Calculated surface energy and work function for films with (001) faces

The table below gives the surface energy and work function of 10 films with (001) faces, as calculated with PBEsol in GPAW.

| crystal | crystal structure | film | surface energy (J/m²) | work function (eV) |
|---|---|---|---|---|
| LiAlSi(001) | P4/nmm | 13.2 Å | 0.4 | 3.11 |
| In(001) | I4/mmm | 18.0 Å | 0.5 | 4.02 |
| Mg4Ni3(001) | C2/m | 10.7 Å | 1.0 | 3.34 |
| MoGe2(001) | I4/mmm | 4.1 Å | 1.7 | 4.47 |
| HfN(001) | rock salt | 9.0 Å | 1.8 | 2.25 |
| Co2Cu3(001) | Immm | 6.1 Å | 1.9 | 4.86 |
| Co2PtSi6(001) | Immm | 17.1 Å | 2.0 | 4.97 |
| TaAs2(001) | C2/m | 20.2 Å | 2.1 | 5.01 |
| Al2Ru(001) | Fddd | 6.6 Å | 2.1 | 4.54 |
| Ir(001) | fcc | 21.1 Å | 3.2 | 5.67 |

The surface energy and the work function broadly rise together: the crystals with a higher surface energy mostly have a larger work function. This does not hold for HfN(001) and In(001). The surface energy of HfN(001) is higher (1.8 J/m² against 0.5 J/m²), but its work function is smaller, at 2.25 eV against 4.02 eV. The surface energy ranges from 0.4 J/m² for LiAlSi(001) to 3.2 J/m² for Ir(001).